**Calculated band gap and electron affinity for films that contain gallium**

The band gap and electron affinity shown here for 9 films that contain gallium were obtained by calculation, with PBE+D3 as the method and VASP as the program. The geometry of each crystal comes from an earlier relaxation with PBEsol.

```
crystal,crystal structure,film,band gap (eV),electron affinity (eV)
Ga2O3(0001),R-3c,9.0 Å,2.946,3.94
GaAlN2(11-20),P3m1,6.3 Å,2.260,3.58
AlGaInN3(100),P2_1,14.7 Å,1.472,4.03
AlGaBP3(010),Imm2,3.6 Å,1.258,3.92
GaInSbAs(11-20),P3m1,8.6 Å,0.995,3.84
GaP(110),zinc blende,9.6 Å,0.949,4.36
GaAlAs2(11-20),R3m,12.1 Å,0.929,4.19
Al4GaAs5(100),I-4,9.0 Å,0.552,4.33
AlGa2Sb3(010),Imm2,19.5 Å,0.512,4.05
```

The electron affinity spans from 3.58 eV for GaAlN2(11-20) up to 4.36 eV for GaP(110). The electron affinity and the band gap tend to run against each other. Where the electron affinity is larger, the band gap is mostly smaller. GaP(110) does not fit this tendency: its electron affinity is larger than that of AlGa2Sb3(010) (4.36 eV against 4.05 eV), yet its band gap is larger (0.949 eV against 0.512 eV). With electron affinities of 3.94 eV and 3.92 eV, Ga2O3(0001) and AlGaBP3(010) are nearly level, whereas their band gaps of 2.946 eV and 1.258 eV are not.